Computed maximum shift of a host atom and defect formation energy for a set of point defects in crystals that contain platinum

Calculated values (PET-OMat-S, UPET 0.3.1) of the maximum shift of a host atom and defect formation energy are tabulated for 9 point defects in crystals that contain platinum.

| crystal | crystal structure | defect | max. shift of a host atom (Å) | defect formation energy (eV) |
|---|---|---|---|---|
| Pt8Si3Ge | C2/m | Ge-on-Si antisite (site 2 of 2), cell of 24 atoms | 0.063 | 0.96 |
| NbPt2Si3 | Pmc2_1 | Si vacancy (next to 1 Nb, 5 Pt and 2 Si), cell of 23 atoms | 0.116 | 2.19 |
| PdPt2 | I4/mmm | Pt vacancy, cell of 26 atoms | 0.079 | 0.93 |
| Co2NiPt | Pmmm | C interstitial, cell of 33 atoms | 0.153 | 1.27 |
| CuPtAsS2 | Cmc2_1 | S vacancy (next to 1 As, 2 Cu and 1 Pt), cell of 29 atoms | 0.410 | 1.62 |
| ZnAgPt2 | P4/mmm | Pt vacancy, cell of 31 atoms | 0.165 | 1.02 |
| Ti4Ni3PtSi4 | Pm | Si vacancy (site 1 of 4), cell of 23 atoms | 0.147 | 3.38 |
| Cu2Pt | I4/mmm | Pt-on-Cu antisite, cell of 27 atoms | 0.261 | −0.13 |
| PtTe | R-3m | Te vacancy, cell of 27 atoms | 0.228 | 1.96 |

The maximum shift of a host atom ranges from 0.063 Å for the Ge-on-Si antisite in Pt8Si3Ge to 0.410 Å for the S vacancy in CuPtAsS2. No tendency linking the maximum shift of a host atom to the defect formation energy can be made out from these values. The 3 crystals that contain silicon have a mean maximum shift of a host atom of 0.109 Å, the others one of 0.216 Å.